Below are the maximum shift of a host atom and defect formation energy for 10 copper interstitials. All values are my own calculations, done with PBEsol in the unnamed plane-wave code.

```
crystal     crystal structure                             defect  max. shift of a host atom (Å)  defect formation energy (eV)
Pb4TeSe3                Pm-3m  Cu interstitial, cell of 33 atoms                           0.38                         0.830
Cd2AsP3                    C2  Cu interstitial, cell of 25 atoms                           2.60                         0.962
ScPdSb           half-Heusler  Cu interstitial, cell of 25 atoms                           0.04                         1.174
CaMgZn4As4               P2/m  Cu interstitial, cell of 31 atoms                           0.61                         1.378
SiGe9                     R3m  Cu interstitial, cell of 41 atoms                           0.06                         1.402
BaAlGeF                P4/nmm  Cu interstitial, cell of 33 atoms                           0.44                         1.497
Al4Ga3AsP6                R3m  Cu interstitial, cell of 57 atoms                           0.07                         1.582
Cd4SeS3                  P3m1  Cu interstitial, cell of 33 atoms                           0.16                         1.807
WP2                      C2/m  Cu interstitial, cell of 37 atoms                           0.27                         2.187
K2O              antifluorite  Cu interstitial, cell of 49 atoms                           1.37                         2.882
```

- The Cu interstitial in Cd2AsP3 has the largest maximum shift of a host atom in the table, 2.60 Å, and the Cu interstitial in ScPdSb has the smallest maximum shift of a host atom, 0.04 Å.
- I see no clear relation between defect formation energy and maximum shift of a host atom in this table.
- Taking only the 3 crystals that contain arsenic, I get a mean maximum shift of a host atom of 1.09 Å, against 0.39 Å for all other entries.

I treat the defects as neutral and take the energies for exchange of atoms with the pure elements.